Crystals that contain aluminium: shear modulus and static permittivity

The table lists the shear modulus and static permittivity of 8 crystals that contain aluminium, all calculated with PBEsol in VASP.

| crystal | structure | shear modulus (GPa) | static relative permittivity |
|---|---|---|---|
| Al4AsP3 | Pm | 42 | 11 |
| AlGaF6 | R-3 | 53 | 6 |
| Sc5AlN6 | P-6m2 | 73 | 26 |
| NbAl2SbO8 | Cm | 76 | 12 |
| Sc2AlBiO6 | R3 | 77 | 26 |
| AlIn3O6 | R3 | 77 | 13 |
| Ba2AlSbO6 | Fm-3m | 103 | 17 |
| BaSrNbAlO6 | F-43m | 109 | 27 |

AlGaF6 has the lowest static permittivity of the set and BaSrNbAlO6 the highest, with 6 and 27. The shear modulus and the static permittivity mostly rise together in this table. Compare AlIn3O6 with Sc5AlN6: the shear modulus of AlIn3O6, 77 GPa, exceeds that of Sc5AlN6, 73 GPa, yet the static permittivity of AlIn3O6, 13, is lower than the 26 of Sc5AlN6.